In the following table, 7 films with (10-10) faces are compared by their minimum direct gap and ionisation energy. These values come from calculations with optB88-vdW in CP2K 2026.2. The crystal structures used here had been relaxed beforehand with a different method, PBEsol.

| crystal | crystal structure | film | minimum direct gap (eV) | ionisation energy (eV) |
|---|---|---|---|---|
| Cd3Se2S(10-10) | P-3m1 | 6.8 Å | 0.455 | 4.420 |
| SiGe(10-10) | wurtzite | 16.9 Å, H-capped | 0.815 | 4.589 |
| GaAs(10-10) | wurtzite | 10.4 Å | 0.887 | 5.022 |
| Al3GaIn2N6(10-10) | – | 9 Å, In at the surface | 1.224 | 5.414 |
| ScGaN2(10-10) | R-3m | 3.6 Å | 1.291 | 4.663 |
| AlInO3(10-10) | P6_3/mmc | 5.6 Å | 1.547 | 6.350 |
| Al3GaB2N6(10-10) | – | 9 Å, B at the surface | 3.354 | 6.501 |

There is a general tendency for the ionisation energy and the minimum direct gap to rise together, so a higher ionisation energy usually comes with a larger minimum direct gap. GaAs(10-10) and ScGaN2(10-10) go against this tendency. GaAs(10-10) has the higher ionisation energy of the two (5.022 eV against 4.663 eV), but its minimum direct gap (0.887 eV) is smaller than that of ScGaN2(10-10) (1.291 eV). If the table is split, the 3 crystals that contain aluminium give a mean ionisation energy of 6.088 eV, and the remaining crystals give 4.674 eV. The ionisation energy ranges from 4.420 eV for Cd3Se2S(10-10) up to 6.501 eV for Al3GaB2N6(10-10).